Table of phonon-limited hole mobility at 300 K and shear modulus for crystals that contain nitrogen

The table below gives the phonon-limited hole mobility at 300 K and shear modulus of 7 crystals that contain nitrogen, calculated with PBEsol in Quantum ESPRESSO. For the mobility, the bands were fitted to HSE06 in VASP, and the electron–phonon couplings come from a GGA in Quantum ESPRESSO.

| crystal | structure | hole mobility at 300 K (cm²/(V s)) | shear modulus (GPa) |
|---|---|---|---|
| Li2ZrN2 | P-3m1 | 78.34 | 120 |
| GaB2PN2 | I-4m2 | 223.93 | 164 |
| ZnSiN2 | R3m | 50.86 | 93 |
| AlB2PN2 | I-4m2 | 178.92 | 166 |
| B2PN | P-4m2 | 238.78 | 214 |
| Zr2SN2 | P-3m1 | 207.89 | 84 |
| InAlN2 | R3m | 49.14 | 75 |

There is a general tendency for the phonon-limited hole mobility at 300 K to be higher where the shear modulus is higher. This does not hold for Li2ZrN2 and Zr2SN2. The shear modulus of Li2ZrN2 is higher, at 120 GPa against 84 GPa, but its phonon-limited hole mobility at 300 K is lower, at 78.34 cm²/(V s) against 207.89 cm²/(V s).